For 9 films with (010) faces, the surface energy, density of states near the Fermi level and work function were calculated with PBEsol using GPAW 26.7.0 with local orbitals. The results are given in the table below.

```json
[
  {"crystal": "PbBi(010)", "crystal structure": "P2_1/m", "film": "4.5 Å", "surface energy (J/m²)": 0.35, "DOS within 0.2 eV of the Fermi level (states/eV per atom)": 0.392, "work function (eV)": 3.772},
  {"crystal": "ZrHfIn2(010)", "crystal structure": "P2_1/m", "film": "8.2 Å", "surface energy (J/m²)": 1.56, "DOS within 0.2 eV of the Fermi level (states/eV per atom)": 0.936, "work function (eV)": 4.117},
  {"crystal": "Ti2SiGe(010)", "crystal structure": "C2/m", "film": "5.5 Å", "surface energy (J/m²)": 1.83, "DOS within 0.2 eV of the Fermi level (states/eV per atom)": 0.900, "work function (eV)": 4.120},
  {"crystal": "Co2P(010)", "crystal structure": "Pnma", "film": "6.9 Å", "surface energy (J/m²)": 2.96, "DOS within 0.2 eV of the Fermi level (states/eV per atom)": 1.186, "work function (eV)": 4.543},
  {"crystal": "RuWP2(010)", "crystal structure": "Pmn2_1", "film": "5.8 Å", "surface energy (J/m²)": 2.48, "DOS within 0.2 eV of the Fermi level (states/eV per atom)": 0.524, "work function (eV)": 4.755},
  {"crystal": "Ti2Si3Ge(010)", "crystal structure": "P2/c", "film": "8.3 Å", "surface energy (J/m²)": 1.70, "DOS within 0.2 eV of the Fermi level (states/eV per atom)": 0.551, "work function (eV)": 4.548},
  {"crystal": "Pt2SiGe(010)", "crystal structure": "P2_1/m", "film": "3.6 Å", "surface energy (J/m²)": 1.20, "DOS within 0.2 eV of the Fermi level (states/eV per atom)": 0.626, "work function (eV)": 4.800},
  {"crystal": "GaAlSb2(010)", "crystal structure": "Cm", "film": "8.3 Å", "surface energy (J/m²)": 0.61, "DOS within 0.2 eV of the Fermi level (states/eV per atom)": 0.423, "work function (eV)": 4.495},
  {"crystal": "In2SbAs(010)", "crystal structure": "Cm", "film": "11.4 Å", "surface energy (J/m²)": 0.46, "DOS within 0.2 eV of the Fermi level (states/eV per atom)": 0.442, "work function (eV)": 4.294}
]
```

Among these crystals, the density of states near the Fermi level reached its maximum of 1.186 states/eV per atom for Co2P(010) and its minimum of 0.392 states/eV per atom for PbBi(010). When the crystals were compared pairwise, the one with the higher surface energy usually also had the higher density of states near the Fermi level. An exception was RuWP2(010), whose surface energy of 2.48 J/m² exceeded the 1.56 J/m² of ZrHfIn2(010), while its density of states near the Fermi level of 0.524 states/eV per atom was lower than the 0.936 states/eV per atom of ZrHfIn2(010).